Band gap and effective electron mass of crystals that contain rubidium

The table gives the band gap and effective electron mass calculated for 7 crystals that contain rubidium. The calculations were performed with Quantum ESPRESSO at the TPSS level. The structures used here were obtained from a preceding relaxation with r2SCAN.

| crystal | band gap (eV) | electron mass (mₑ) |
|---|---|---|
| Rb2AgI3 (P-3m1) | 2.692 | 0.34 |
| RbNaH2 (P4/mmm) | 2.430 | 0.51 |
| CsRbH2 (P4/mmm) | 2.644 | 0.51 |
| RbKH2 (P4/mmm) | 3.312 | 0.54 |
| RbLiH2 (P4/mmm) | 2.190 | 0.59 |
| Rb2S3 (Cmc2_1) | 1.585 | 0.64 |
| RbICl2 (R-3m) | 2.272 | 1.07 |

Crystals with a larger band gap tend to have a smaller effective electron mass. This tendency does not hold for RbKH2 and RbNaH2. Although RbKH2 has the larger band gap of the two (3.312 eV against 2.430 eV), its effective electron mass, 0.54 mₑ, is larger than that of RbNaH2, 0.51 mₑ. The smallest effective electron mass is obtained for Rb2AgI3, with 0.34 mₑ, and the largest for RbICl2, with 1.07 mₑ.